Calculations with VASP at the r2SCAN level supply the shear modulus, bulk modulus and density of the 15 crystals that contain lead assembled in the table.

| crystal | structure | shear modulus (GPa) | bulk modulus (GPa) | density (g/cm³) |
|---|---|---|---|---|
| RhPb | R-3m | 28.39 | 117 | 13.1 |
| ThPb3 | Cu3Au type | 18.89 | 64 | 12.1 |
| PbO | rock salt | 40.58 | 100 | 10.4 |
| PbO2 | Pbcn | 45.54 | 124 | 9.6 |
| LaAlPbO4 | I4mm | 55.92 | 158 | 8.0 |
| BaSrPb4 | P2_1/m | 16.71 | 33 | 8.0 |
| SrPb2 | CdI2 type | 15.74 | 34 | 7.9 |
| Pb2SeS | P-3m1 | 30.69 | 55 | 7.8 |
| PbS | NiAs type | 28.38 | 59 | 7.4 |
| CaGe2PbO6 | Fm-3m | 128.51 | 200 | 7.4 |
| SnPbO3 | R-3 | 23.01 | 36 | 7.2 |
| BaZr2PbO6 | P4/mmm | 90.74 | 167 | 7.1 |
| PbSbAsO6 | P312 | 53.67 | 119 | 6.7 |
| Si2Pb | P3m1 | 37.60 | 59 | 5.6 |
| Li3Pb | Fm-3m | 18.08 | 27 | 5.1 |

Taken together, the entries show the bulk modulus growing with the shear modulus in most cases, so that a higher shear modulus mostly goes with a higher bulk modulus. One pair that goes against it is Pb2SeS and ThPb3. Although Pb2SeS has the higher shear modulus, 30.69 GPa compared with 18.89 GPa, its bulk modulus of 55 GPa is lower than the 64 GPa of ThPb3. The comparison of Si2Pb with RhPb also breaks the pattern: with 37.60 GPa against 28.39 GPa, Si2Pb has the higher shear modulus of the two, while its bulk modulus (59 GPa) is lower than that of RhPb (117 GPa).